### Values of maximum atomic spin moment and formation energy obtained for crystals of space group P3m1

Using VASP 6.6.1 with r2SCAN, the maximum atomic spin moment and formation energy were computed for 6 crystals of space group P3m1. The table below summarises the results.

\begin{tabular}{lrr}
\hline
crystal & max. spin moment of an atom (μB) & formation energy (eV/atom) \\
\hline
CoCuMo2 & 1.61 & 0.363 \\
Co3NiCu8Ag4 & 2.07 & 0.210 \\
V2CoNi2Si4 & 0.80 & -0.198 \\
FeCoRuGe & 3.16 & -0.219 \\
Mn5HgSe2S4 & 4.49 & -0.860 \\
ZrHfCrN3 & 2.58 & -1.567 \\
\hline
\end{tabular}

No crystal in the table exceeded CoCuMo2 in formation energy (0.363 eV/atom), and none fell below ZrHfCrN3 (−1.567 eV/atom). A lower formation energy was usually found in the crystals whose maximum atomic spin moment was larger. This tendency did not hold for CoCuMo2 and V2CoNi2Si4. Although CoCuMo2 had the larger maximum atomic spin moment (1.61 μB against 0.80 μB), its formation energy of 0.363 eV/atom was higher than the −0.198 eV/atom of V2CoNi2Si4.